# Computed gap between filled and empty levels and maximum shift of a host atom of point defects in crystals that contain lutetium

We report gap between filled and empty levels and maximum shift of a host atom of 10 point defects in crystals that contain lutetium, all computed with PBE using VASP.

\begin{tabular}{lrrrr}
\hline
crystal & crystal structure & defect & gap between filled and empty levels (eV) & max. shift of a host atom (Å) \\
\hline
LuYO3 & R32 & O vacancy (site 1 of 2), cell of 29 atoms & 1.26 & 0.1 \\
LuAl3O6 & Cm & Al vacancy (site 2 of 3), cell of 29 atoms & 0.16 & 0.8 \\
LuYTa2O8 & C2 & Y interstitial, cell of 25 atoms & 0.00 & 0.4 \\
LuScSi2O7 & C2 & F interstitial, cell of 34 atoms & 0.00 & 0.6 \\
RbLuSe2 & R-3m & Lu vacancy, cell of 27 atoms & 0.00 & 0.2 \\
LuVO4 & I4\_1/a & H interstitial, cell of 25 atoms & 0.08 & 0.3 \\
LuAlO3 & Cm & Lu vacancy (7-fold site), cell of 29 atoms & 0.00 & 0.3 \\
NaLuS2 & R-3m & S vacancy, cell of 27 atoms & 0.45 & 0.1 \\
LuTaO4 & C2/c & O vacancy (4-fold site), cell of 23 atoms & 1.24 & 0.1 \\
KLuS2 & R-3m & S interstitial, cell of 29 atoms & 2.41 & 1.0 \\
\hline
\end{tabular}

Gap between filled and empty levels and maximum shift of a host atom show no clear relation in this table.